The table lists volume per atom and minimum direct gap for 16 crystals of space group Cm, all calculated with r2SCAN in VASP 6.6.1.

```
crystal,volume per atom (Å³),minimum direct gap (eV)
ZrSnSe2S2,25.603,0.264
AlBAs2,18.233,0.803
Cd6TeSe5,29.921,0.829
MgCd2HgTe4,34.974,1.003
ZnCdHgS3,23.505,1.087
Al2Ga2InAs5,23.833,1.277
Al3Ga5As8,22.799,1.281
ZnPb3Se2S2,31.735,1.695
YScIn4N6,15.817,1.833
Al8AsP7,20.764,1.870
ScAl2InS6,20.899,1.929
Al6As5P,22.446,2.160
ZrHfN2O,11.966,2.429
LuScC3N6,11.549,2.601
Y2Al3BN6,11.992,2.732
Zn2Al3GaO8,9.938,2.934
```

With 2.934 eV, Zn2Al3GaO8 has the largest minimum direct gap in the table, while ZrSnSe2S2 has the smallest, 0.264 eV. In most cases, the minimum direct gap is smaller where the volume per atom is larger. Compare ZnPb3Se2S2 with AlBAs2: ZnPb3Se2S2 has the larger volume per atom, 31.735 Å³ against 18.233 Å³, and still its minimum direct gap (1.695 eV) is larger than that of AlBAs2 (0.803 eV). Comparing MgCd2HgTe4 with ZrSnSe2S2 gives a further exception: the volume per atom is larger for MgCd2HgTe4 (34.974 Å³) than for ZrSnSe2S2 (25.603 Å³), but the minimum direct gap is larger for MgCd2HgTe4 (1.003 eV) than for ZrSnSe2S2 (0.264 eV).